### Densities of states near the Fermi level for a set of crystals that contain tantalum

Calculations with r2SCAN+rVV10 in VASP gave the densities of states near the Fermi level of 13 crystals that contain tantalum, which are listed in the table. Before these calculations, all structures were relaxed with PBE+D3(BJ). Mean atomic masses were taken from the formulas, not from the calculations.

```
crystal     structure  DOS within 0.2 eV of the Fermi level (states/eV per atom)  mean atomic mass (u)
Ta2PdSe2S4         Cm                                                       0.14                 83.83
TaAsF            P3m1                                                       0.27                 91.62
TaSnSe4         P-3m1                                                       0.33                102.59
TaBiC2           P3m1                                                       0.35                103.49
TaSbF            P3m1                                                       0.35                107.24
TaS2        CdI2 type                                                       0.45                 81.69
TaMoN2Cl2       P-6m2                                                       0.46                 62.64
TaWTe2Se2        P3m1                                                       0.50                129.66
Ta2Se          P4/nmm                                                       0.52                146.96
TaPF             P3m1                                                       0.60                 76.97
TaReSe4         P-6m2                                                       0.72                113.84
TaWTe2Se2       P-6m2                                                       0.81                129.66
TaNF             P3m1                                                       0.82                 71.32
```

- The density of states near the Fermi level was highest for TaNF and lowest for Ta2PdSe2S4, with values of 0.82 states/eV per atom and 0.14 states/eV per atom.
- No clear connection between the mean atomic mass and the density of states near the Fermi level appeared in these data.
- The series TaNF 0.82 states/eV per atom, TaPF 0.60 states/eV per atom, TaAsF 0.27 states/eV per atom, TaSbF 0.35 states/eV per atom differed in only one element, taken from successive rows of one group, yet its density of states near the Fermi level followed no single direction.